### Crystals of space group P4/mmm, density of states near the Fermi level, degree of spin polarisation near the Fermi level and maximum atomic spin moment

For 15 crystals of space group P4/mmm, we calculated the density of states near the Fermi level, degree of spin polarisation near the Fermi level and maximum atomic spin moment with PBEsol, using VASP. The results are collected in the following table. The mean atomic mass in the table is not a calculated result. It follows directly from the formula.

```json
[
  {"crystal": "V6Zn2SeC", "DOS within 0.2 eV of the Fermi level (states/eV per atom)": 1.230, "degree of spin polarisation (%)": 12.4, "max. spin moment of an atom (μB)": 0.541, "mean atomic mass (u)": 53},
  {"crystal": "Al2Fe6C", "DOS within 0.2 eV of the Fermi level (states/eV per atom)": 0.847, "degree of spin polarisation (%)": 49.1, "max. spin moment of an atom (μB)": 2.197, "mean atomic mass (u)": 45},
  {"crystal": "La2HfNiO6", "DOS within 0.2 eV of the Fermi level (states/eV per atom)": 0.170, "degree of spin polarisation (%)": 11.9, "max. spin moment of an atom (μB)": 0.457, "mean atomic mass (u)": 61},
  {"crystal": "Al5CoW2", "DOS within 0.2 eV of the Fermi level (states/eV per atom)": 0.427, "degree of spin polarisation (%)": 54.9, "max. spin moment of an atom (μB)": 1.255, "mean atomic mass (u)": 70},
  {"crystal": "Fe5Co2Ni2Pt", "DOS within 0.2 eV of the Fermi level (states/eV per atom)": 1.126, "degree of spin polarisation (%)": 72.7, "max. spin moment of an atom (μB)": 2.788, "mean atomic mass (u)": 71},
  {"crystal": "Mn4FeCo3", "DOS within 0.2 eV of the Fermi level (states/eV per atom)": 0.957, "degree of spin polarisation (%)": 79.6, "max. spin moment of an atom (μB)": 2.706, "mean atomic mass (u)": 57},
  {"crystal": "Ba2CeMoS6", "DOS within 0.2 eV of the Fermi level (states/eV per atom)": 0.423, "degree of spin polarisation (%)": 32.0, "max. spin moment of an atom (μB)": 0.940, "mean atomic mass (u)": 70},
  {"crystal": "Ga3Co2Ir", "DOS within 0.2 eV of the Fermi level (states/eV per atom)": 0.427, "degree of spin polarisation (%)": 23.8, "max. spin moment of an atom (μB)": 0.317, "mean atomic mass (u)": 87},
  {"crystal": "Mn5Ni2Pt3", "DOS within 0.2 eV of the Fermi level (states/eV per atom)": 0.644, "degree of spin polarisation (%)": 29.8, "max. spin moment of an atom (μB)": 3.720, "mean atomic mass (u)": 98},
  {"crystal": "Co2NiRh", "DOS within 0.2 eV of the Fermi level (states/eV per atom)": 1.376, "degree of spin polarisation (%)": 46.6, "max. spin moment of an atom (μB)": 1.700, "mean atomic mass (u)": 70},
  {"crystal": "FeNiN", "DOS within 0.2 eV of the Fermi level (states/eV per atom)": 0.735, "degree of spin polarisation (%)": 13.0, "max. spin moment of an atom (μB)": 2.096, "mean atomic mass (u)": 43},
  {"crystal": "Nb2FeRu", "DOS within 0.2 eV of the Fermi level (states/eV per atom)": 0.834, "degree of spin polarisation (%)": 34.6, "max. spin moment of an atom (μB)": 1.537, "mean atomic mass (u)": 86},
  {"crystal": "FeCo7", "DOS within 0.2 eV of the Fermi level (states/eV per atom)": 1.109, "degree of spin polarisation (%)": 64.7, "max. spin moment of an atom (μB)": 2.535, "mean atomic mass (u)": 59},
  {"crystal": "CoHgPb2O4", "DOS within 0.2 eV of the Fermi level (states/eV per atom)": 0.555, "degree of spin polarisation (%)": 41.0, "max. spin moment of an atom (μB)": 1.190, "mean atomic mass (u)": 92},
  {"crystal": "FeNiO2", "DOS within 0.2 eV of the Fermi level (states/eV per atom)": 1.007, "degree of spin polarisation (%)": 58.0, "max. spin moment of an atom (μB)": 3.734, "mean atomic mass (u)": 37}
]
```

In most cases, the crystal with the larger maximum atomic spin moment also has the higher degree of spin polarisation near the Fermi level. An exception: Mn5Ni2Pt3 has a maximum atomic spin moment of 3.720 μB and Al5CoW2 one of 1.255 μB, so the maximum atomic spin moment of Mn5Ni2Pt3 is larger. Even so, the degree of spin polarisation near the Fermi level of Mn5Ni2Pt3 (29.8 %) is lower than that of Al5CoW2 (54.9 %). Although Mn5Ni2Pt3 and FeNiO2 are close in maximum atomic spin moment, at 3.720 μB and 3.734 μB, their degree of spin polarisation near the Fermi level is quite different (29.8 % and 58.0 %). Looking at the degree of spin polarisation near the Fermi level column, the values range from 11.9 % for La2HfNiO6 up to 79.6 % for Mn4FeCo3.

These calculations say nothing about whether every crystal here can be made, and some are known only on paper.